Below are the defect formation energy and outward shift of the neighbours of 10 point defects in crystals that contain potassium. All values come from calculations with PET-OMat-S in UPET.

```
crystal    crystal structure                                             defect  defect formation energy (eV)  mean outward shift of neighbours (Å)
K4HgP2                  R-3m                 P-on-Hg antisite, cell of 28 atoms                           0.4                                 -0.53
K2GeAs2                 Ibam                       As vacancy, cell of 29 atoms                           1.2                                 -0.22
KSbS2                   C2/c                 S-on-Sb antisite, cell of 32 atoms                           1.8                                 -0.15
K2AgBi                  Cmcm                       Ag vacancy, cell of 31 atoms                           0.7                                 -0.06
KNaLi2Se2               P4mm                 Na-on-K antisite, cell of 24 atoms                           0.1                                 -0.04
K3AuGe4                 Pmmn                       Au vacancy, cell of 31 atoms                           1.2                                 -0.04
KNi2Se2               I4/mmm                       Ni vacancy, cell of 24 atoms                           0.2                                  0.00
RbKH2                   R-3m                       Rb vacancy, cell of 27 atoms                           1.8                                  0.20
KLiTa2O6                  R3  Li-on-Ta antisite (site 2 of 2), cell of 30 atoms                          11.2                                  0.22
KCuH3                 I4/mcm                       Cu vacancy, cell of 29 atoms                           0.6                                  0.63
```

The defect formation energy does not rise or fall with the outward shift of the neighbours in any consistent manner here. With 11.2 eV, the defect formation energy of the Li-on-Ta antisite in KLiTa2O6 is the highest in the table. The defect formation energy of the Na-on-K antisite in KNaLi2Se2, 0.1 eV, is the lowest.

We consider neutral defects only, and the energies assume that atoms are exchanged with the pure elements.